Formation energy, volume per atom and lattice parameter c for a set of crystals of space group P4_2/mnm that contain phosphorus

Listed below are 17 crystals of space group P4_2/mnm that contain phosphorus with their formation energy, volume per atom and lattice parameter c. These are calculated values, obtained with PBE in VASP 6.6.1. The mean atomic mass follows from the formula alone and was not calculated.

| crystal | formation energy (eV/atom) | volume per atom (Å³) | mean atomic mass (u) | c (Å) |
|---|---|---|---|---|
| CaFe4P2 | -0.54 | 12.7 | 46.5 | 3.601 |
| ScCr4P2 | -0.58 | 12.9 | 45.0 | 3.851 |
| ZrCr4P2 | -0.62 | 12.9 | 51.6 | 3.814 |
| DyMn4P2 | -0.70 | 13.0 | 63.5 | 3.692 |
| HoMn4P2 | -0.70 | 12.9 | 63.8 | 3.689 |
| TmMn4P2 | -0.71 | 12.7 | 64.4 | 3.680 |
| TmFe4P2 | -0.71 | 12.5 | 64.9 | 3.593 |
| ZrFe4P2 | -0.72 | 12.2 | 53.8 | 3.632 |
| SmV4P2 | -0.74 | 15.3 | 59.4 | 3.407 |
| ZrMn4P2 | -0.74 | 12.3 | 53.3 | 3.651 |
| DyCo4P2 | -0.76 | 12.6 | 65.7 | 3.539 |
| LuV4P2 | -0.77 | 14.8 | 63.0 | 3.341 |
| TbNi4P2 | -0.84 | 13.0 | 65.1 | 3.613 |
| DyNi4P2 | -0.84 | 12.9 | 65.6 | 3.609 |
| HoNi4P2 | -0.84 | 12.8 | 66.0 | 3.600 |
| YNi4P2 | -0.84 | 12.9 | 55.1 | 3.608 |
| TmNi4P2 | -0.85 | 12.7 | 66.5 | 3.590 |

The formation energy is highest for CaFe4P2 and lowest for TmNi4P2, at -0.54 eV/atom and -0.85 eV/atom. There is a general tendency for the mean atomic mass to be lower where the formation energy is higher. An exception can be seen in TmFe4P2, whose formation energy (-0.71 eV/atom) is higher than that of YNi4P2 (-0.84 eV/atom), while its mean atomic mass (64.9 u) is higher than that of YNi4P2 (55.1 u). Comparing DyMn4P2 with ZrMn4P2 gives a further counterexample: the formation energy is -0.70 eV/atom for DyMn4P2 and -0.74 eV/atom for ZrMn4P2, whereas the mean atomic mass is 63.5 u for DyMn4P2 and 53.3 u for ZrMn4P2, so the mean atomic mass of DyMn4P2 is higher despite its higher formation energy. Although the formation energy of YNi4P2 and that of TmNi4P2 are almost equal, at -0.84 eV/atom and -0.85 eV/atom, their mean atomic mass differs clearly: 55.1 u against 66.5 u. Of the crystals in the table, 5 contain nickel. Their mean formation energy is -0.84 eV/atom, while that of the others is -0.69 eV/atom.